# Table of maximum atomic spin moment and Fermi velocity for crystals of two elements

All values in the table below are results of calculations with PW91 in FLEUR. They give the maximum atomic spin moment and Fermi velocity of 14 crystals of two elements. Before these calculations, the structures were relaxed with PBE.

| crystal | structure | max. spin moment of an atom (μB) | mean Fermi velocity (×10⁵ m/s) |
|---|---|---|---|
| TiCu | CsCl type | 0.58 | 3.05 |
| Ni3Pt | Cu3Au type | 0.74 | 2.54 |
| Ni3Pd | P-6m2 | 0.76 | 1.88 |
| Co2Ag | CdI2 type | 1.76 | 4.20 |
| CoAg | WC type | 1.83 | 3.43 |
| Co2Pd | CdI2 type | 1.84 | 3.67 |
| Co2Rh | CdI2 type | 1.84 | 3.14 |
| FeTe | NiAs type | 1.91 | 2.73 |
| CoRh | WC type | 1.94 | 3.47 |
| Fe2Co | Fmmm | 2.56 | 3.85 |
| Fe3Pd | P-6m2 | 2.76 | 2.35 |
| FeNi | CsCl type | 2.81 | 2.51 |
| FePt3 | Cu3Au type | 3.27 | 3.03 |
| EuMg | CsCl type | 6.81 | 2.59 |

The largest maximum atomic spin moment in the table belongs to EuMg, with 6.81 μB, and the smallest to TiCu, with 0.58 μB. No systematic dependence of the maximum atomic spin moment on the Fermi velocity can be discerned among the crystals listed. Although the Fermi velocity of TiCu (3.05 ×10⁵ m/s) is close to that of FePt3 (3.03 ×10⁵ m/s), their maximum atomic spin moment differs markedly: 0.58 μB against 3.27 μB.